**Comparing crystals of three elements by minimum direct gaps**

Using ABINIT and G0W0@PBE, we calculated the minimum direct gaps for 11 crystals of three elements, and the table shows the results. Before these calculations, the structures had been relaxed with LDA. The average atomic mass comes from the chemical formula rather than from the calculations.

\begin{tabular}{lrr}
\hline
crystal & mean atomic mass (u) & minimum direct gap (eV) \\
\hline
LaYO3 (P3m1) & 55.2 & 6.08 \\
K3ICl2 (P-6m2) & 52.5 & 5.66 \\
PbClF (P4/nmm) & 87.2 & 5.40 \\
MgTiO3 (P4mm) & 24.0 & 5.07 \\
SnPbO3 (Amm2) & 74.8 & 4.31 \\
Ga2InN3 (P3m1) & 49.4 & 1.16 \\
SrTiO3 (P4mm) & 36.7 & 3.77 \\
CaTiO3 (P4mm) & 27.2 & 4.65 \\
BaCa2Bi2 (P-3m1) & 127.1 & 1.90 \\
Ga2AsP (P-4m2) & 61.3 & 1.91 \\
BaTiO3 (P4mm) & 46.6 & 3.52 \\
\hline
\end{tabular}

No crystal in the table exceeds the minimum direct gap of LaYO3, at 6.08 eV, and none falls below that of Ga2InN3, at 1.16 eV. In this table, mean atomic mass and minimum direct gap show no clear connection.